I calculated the minimum direct gap and effective electron mass of 11 crystals that contain tin with PBEsol, using Quantum ESPRESSO, and put the results in the table below. All geometries had been relaxed with PBE before I ran these calculations. The average atomic mass is fixed by the formula, so it doesn't depend on the calculations.

```json
[
  {"crystal": "SnO2 (P4_2/nmc)", "minimum direct gap (eV)": 0.716, "electron mass (mₑ)": 0.13, "mean atomic mass (u)": 50.2},
  {"crystal": "SiSn3O8 (R-3)", "minimum direct gap (eV)": 0.996, "electron mass (mₑ)": 0.15, "mean atomic mass (u)": 42.7},
  {"crystal": "Zn2GeSnO6 (R3)", "minimum direct gap (eV)": 1.125, "electron mass (mₑ)": 0.18, "mean atomic mass (u)": 41.8},
  {"crystal": "ZnSnO3 (C2/m)", "minimum direct gap (eV)": 0.636, "electron mass (mₑ)": 0.20, "mean atomic mass (u)": 46.4},
  {"crystal": "Sr2SnPbO6 (I4/m)", "minimum direct gap (eV)": 0.688, "electron mass (mₑ)": 0.26, "mean atomic mass (u)": 59.7},
  {"crystal": "Sr2HfSnO6 (I4/m)", "minimum direct gap (eV)": 3.804, "electron mass (mₑ)": 0.37, "mean atomic mass (u)": 56.8},
  {"crystal": "MgSi2SnO7 (C2)", "minimum direct gap (eV)": 3.236, "electron mass (mₑ)": 0.44, "mean atomic mass (u)": 28.3},
  {"crystal": "SnSiO4 (F-43m)", "minimum direct gap (eV)": 2.761, "electron mass (mₑ)": 0.47, "mean atomic mass (u)": 35.1},
  {"crystal": "KAgSnF6 (F-43m)", "minimum direct gap (eV)": 1.635, "electron mass (mₑ)": 0.51, "mean atomic mass (u)": 42.2},
  {"crystal": "Li2SnF6 (P-31m)", "minimum direct gap (eV)": 4.954, "electron mass (mₑ)": 0.79, "mean atomic mass (u)": 27.4},
  {"crystal": "BaSnF4 (P2_1)", "minimum direct gap (eV)": 4.218, "electron mass (mₑ)": 0.96, "mean atomic mass (u)": 55.3}
]
```

The effective electron mass ranges from 0.13 mₑ for SnO2 up to 0.96 mₑ for BaSnF4. In general, the minimum direct gap and the effective electron mass go up together here. Where the minimum direct gap is larger, the effective electron mass tends to be larger too.

I'd point to Sr2HfSnO6 and KAgSnF6 as one exception. The minimum direct gap is 3.804 eV for Sr2HfSnO6 and 1.635 eV for KAgSnF6, while the effective electron mass is 0.37 mₑ for Sr2HfSnO6 and 0.51 mₑ for KAgSnF6, so the effective electron mass of Sr2HfSnO6 is smaller despite its larger minimum direct gap. Averaged over the 8 crystals that contain oxygen, the effective electron mass is 0.28 mₑ. For the rest it is 0.75 mₑ.

Calculations of this kind don't tell you whether all of these crystals can actually be made, and some of them exist only on paper.